Here we compare 10 films that contain zirconium by their density of states near the Fermi level and mean nearest-neighbour distance. Every value comes from a PBE calculation in Quantum ESPRESSO.

| crystal | crystal structure | film | DOS within 0.2 eV of the Fermi level (states/eV per atom) | mean nearest-neighbour distance (Å) |
|---|---|---|---|---|
| ZrTiCS(11-20) | R3m | 6.7 Å | 0.584 | 2.2137 |
| ZrTaC2(110) | P4/mmm | 6.9 Å | 0.288 | 2.2340 |
| ZrSi2(001) | Cmcm | 7.4 Å | 0.404 | 2.5253 |
| ZrHf4N5(010) | Immm | 9.1 Å | 0.430 | 2.2012 |
| ZrHfN2(11-20) | P-6m2 | 4.8 Å | 0.652 | 2.1157 |
| ZrTaCN(11-20) | R3m | 6.4 Å | 0.435 | 2.1113 |
| ZrTe(001) | Pnma | 10.6 Å | 0.904 | 2.8809 |
| ZrTiCrN3(010) | Imm2 | 6.6 Å | 0.367 | 2.0966 |
| Zr4TiC5(100) | C2/m | 4.7 Å | 0.971 | 2.1323 |
| ZrHf2C3(10-10) | P-3m1 | 8.6 Å | 0.645 | 2.1961 |

ZrTe(001) has the largest mean nearest-neighbour distance in the table, 2.8809 Å, while ZrTiCrN3(010) has the smallest, 2.0966 Å. We find no obvious pattern linking the mean nearest-neighbour distance to the density of states near the Fermi level across the table. ZrHfN2(11-20) and Zr4TiC5(100) have nearly the same mean nearest-neighbour distance, 2.1157 Å and 2.1323 Å, but clearly different densities of states near the Fermi level, 0.652 states/eV per atom and 0.971 states/eV per atom.